# Computed ionisation energy, minimum direct gap and electron affinity of films with (001) faces

Here I collect 10 films with (001) faces and give their ionisation energy, minimum direct gap and electron affinity, each calculated with LDA using GPAW 26.7.0. Before these calculations, I relaxed the crystal structures with PBEsol.

```
crystal      crystal structure                    film  ionisation energy (eV)  minimum direct gap (eV)  electron affinity (eV)
RbCl(001)            rock salt                   9.8 Å                     6.3                      4.6                     1.7
HfO2(001)               rutile                   6.4 Å                     6.9                      4.2                     2.8
SiO2(001)             P4_32_12                   5.3 Å                     8.0                      3.4                     4.6
SnF2(001)             P4_12_12                  10.2 Å                     5.7                      2.8                     2.9
Ta2O5(001)                C2/c                  13.4 Å                     8.7                      2.7                     6.1
InS(001)                  Pnnm                   3.9 Å                     5.6                      1.4                     4.3
CsHgSe(001)                  –  7 Å, Cs at the surface                     2.7                      1.2                     1.7
Bi2Se3(001)               Pnma                  11.4 Å                     5.6                      1.1                     4.6
NaSb(001)               P2_1/c                  11.0 Å                     3.7                      0.9                     2.9
TlHgSe(001)                  –  7 Å, Tl at the surface                     4.5                      0.4                     4.1
```

- The ionisation energy ranges from 2.7 eV for CsHgSe(001) to 8.7 eV for Ta2O5(001).
- On the whole, the ionisation energy is higher where the minimum direct gap is larger, though not in every case.
- The tendency does not hold for RbCl(001) and Ta2O5(001). The minimum direct gap of RbCl(001) is 4.6 eV and that of Ta2O5(001) is 2.7 eV, but the ionisation energy of RbCl(001), 6.3 eV, is lower than the 8.7 eV of Ta2O5(001).
- Of the crystals in the table, 3 contain oxygen. Their mean ionisation energy is 7.9 eV, while the others average 4.9 eV.